### Table of maximum instantaneous d-shell moment and maximum lasting d-shell moment, crystals that contain tellurium

This table holds calculated maximum instantaneous d-shell moment and maximum lasting d-shell moment for 10 crystals that contain tellurium. The calculations used PBEsol+DMFT as implemented in w2dynamics 1.1.5 on the bands of Quantum ESPRESSO 7.5. Geometries come from an earlier relaxation with PBEsol. The calculations assume a paramagnet at 600 K. Mean atomic mass: from the formula, not computed.

| crystal | structure | max. instantaneous moment of a d shell (μB) | mean atomic mass (u) | max. lasting moment of a d shell (μB) |
|---|---|---|---|---|
| SrMoTeO6 | P312 | 1.581 | 45.24 | 0.03 |
| MgNi2Te3 | P6_322 | 0.995 | 87.42 | 0.20 |
| MnTe | zinc blende | 4.306 | 91.27 | 4.25 |
| FeTe | rock salt | 2.639 | 91.72 | 2.41 |
| NiTe | NiAs type | 0.977 | 93.15 | 0.09 |
| GaFe2AgTe4 | Aem2 | 2.861 | 99.96 | 2.72 |
| GaFe2AgTe4 | C2 | 2.874 | 99.96 | 2.74 |
| GaFe2AgTe4 | P1 | 2.873 | 99.96 | 2.74 |
| FeSbTe | P2_1/c | 1.624 | 101.73 | 0.07 |
| RhAsTe | P2_13 | 1.158 | 101.81 | 0.04 |

Where the maximum lasting d-shell moment is larger, the maximum instantaneous d-shell moment is usually larger too. One case against the trend: for NiTe the maximum lasting d-shell moment is 0.09 μB and the maximum instantaneous d-shell moment is 0.977 μB, for SrMoTeO6 the maximum lasting d-shell moment is 0.03 μB and the maximum instantaneous d-shell moment is 1.581 μB. The larger maximum lasting d-shell moment here comes with the smaller maximum instantaneous d-shell moment.